Below are the bulk modulus, transverse speed of sound, lattice parameter a and elastic constant C11 of 6 crystals with the zinc-blende structure, all calculated with SevenNet-l3i5+D3(BJ) in SevenNet.

| crystal | bulk modulus (GPa) | transverse speed of sound (km/s) | a (Å) | C11 (GPa) |
|---|---|---|---|---|
| AlAs | 73 | 2.83 | 5.670 | 97.98 |
| GaAs | 66 | 2.29 | 5.683 | 90.48 |
| InN | 129 | 2.60 | 5.025 | 161.37 |
| BAs | 130 | 3.34 | 4.773 | 190.10 |
| GaN | 178 | 3.84 | 4.518 | 242.17 |
| InAs | 55 | 1.92 | 6.118 | 74.51 |

Broadly speaking, a crystal with a higher bulk modulus also has a higher transverse speed of sound, but the pattern is not strict. Compare InN with AlAs. The bulk modulus of InN is higher (129 GPa against 73 GPa), and still its transverse speed of sound of 2.60 km/s is lower than that of AlAs, which is 2.83 km/s. The series BAs 3.34 km/s, AlAs 2.83 km/s, GaAs 2.29 km/s, InAs 1.92 km/s replaces one element by the next one down its group, and each step lowers the transverse speed of sound. GaN has the highest transverse speed of sound in the table, at 3.84 km/s, and InAs the lowest, at 1.92 km/s.